Mean nearest-neighbour distance and work function for a set of films that contain germanium

The table below lists the mean nearest-neighbour distance and work function of 11 films that contain germanium, all calculated with PBEsol in the unnamed code.

\begin{tabular}{lrrrr}
\hline
crystal & crystal structure & film & mean nearest-neighbour distance (Å) & work function (eV) \\
\hline
Cu2GeTeS2(100) & Imm2 & 5.9 Å & 2.274 & 5.25 \\
LaNi2Ge2(100) & I4/mmm & 6.2 Å & 2.456 & 3.87 \\
Ti4PdSi2Ge(010) & – & 7 Å, Pd at the surface & 2.535 & 4.08 \\
Ni2SiGe(010) & Pmc2\_1 & 5.6 Å & 2.258 & 4.52 \\
TiMnRhGe(110) & F-43m & 6.3 Å & 2.503 & 4.52 \\
Hf2CoCuGe2(11-20) & R3m & 6.2 Å & 2.440 & 4.33 \\
CoGe(100) & – & 11 Å, Co at the surface & 2.341 & 4.56 \\
ZrTiSi2Ge2(100) & C2 & 10.9 Å & 2.578 & 4.08 \\
Co3NiGe4(100) & – & 11 Å, Ni at the surface & 2.348 & 4.75 \\
TiGe2(100) & Fddd & 3.7 Å & 2.519 & 4.07 \\
GeSe2(110) & – & 7 Å, Se at the surface & 2.433 & 4.81 \\
\hline
\end{tabular}

Of the crystals in the table, ZrTiSi2Ge2(100) has the largest mean nearest-neighbour distance, at 2.578 Å, and Ni2SiGe(010) has the smallest, at 2.258 Å. As a rule, crystals with a larger mean nearest-neighbour distance have a smaller work function, though there are exceptions. Not every pair follows this. The work function of GeSe2(110) (4.81 eV) is larger than that of Ni2SiGe(010) (4.52 eV), even though GeSe2(110) has a larger mean nearest-neighbour distance, 2.433 Å against 2.258 Å.